## Results for crystals that contain ruthenium: density of states near the Fermi level and net spin moment per atom

The following table holds calculated values of the density of states near the Fermi level and net spin moment per atom for 11 crystals that contain ruthenium. The calculations were done with r2SCAN in VASP. The calculations were done on structures that had previously been relaxed with PBEsol. The mean atomic mass is listed for reference. It follows from the formula and is not a result of the calculations.

| crystal | structure | mean atomic mass (u) | DOS within 0.2 eV of the Fermi level (states/eV per atom) | net moment per atom (μB) |
|---|---|---|---|---|
| Ba2TiRuO6 | P4/mmm | 51.96 | 0.1 | 0.20 |
| Y2AlRuO6 | P4/mmm | 40.19 | 0.2 | 0.10 |
| HfRuSn2O6 | P4/mmm | 61.30 | 0.2 | 0.20 |
| HfRuPb2O6 | Fm-3m | 79.00 | 0.3 | 0.20 |
| FeRuBi2O6 | C2/m | 67.09 | 0.3 | 0.57 |
| MnCoRuSi | F-43m | 60.76 | 0.4 | 1.01 |
| NiIrRuGe | P4mm | 106.15 | 0.5 | 0.48 |
| ZrMn2Ru4Mo | R-3m | 87.67 | 0.6 | 1.04 |
| Mn3In2Ru3C2 | P-4m2 | 72.17 | 0.7 | 0.90 |
| GaRu3 | Fm-3m | 93.23 | 0.9 | 0.61 |
| CoRu2 | CdI2 type | 87.02 | 1.2 | 0.72 |

The net spin moment per atom and the density of states near the Fermi level broadly rise together: the crystals with a larger net spin moment per atom mostly have a higher density of states near the Fermi level. An exception is seen with MnCoRuSi and GaRu3: MnCoRuSi has the larger net spin moment per atom (1.01 μB against 0.61 μB), yet its density of states near the Fermi level (0.4 states/eV per atom) is lower than that of GaRu3 (0.9 states/eV per atom). The mean net spin moment per atom is 0.98 μB among the 3 crystals that contain manganese and 0.39 μB among the others. It should be kept in mind that these calculations do not establish whether every crystal listed can be made. Some are known only on paper.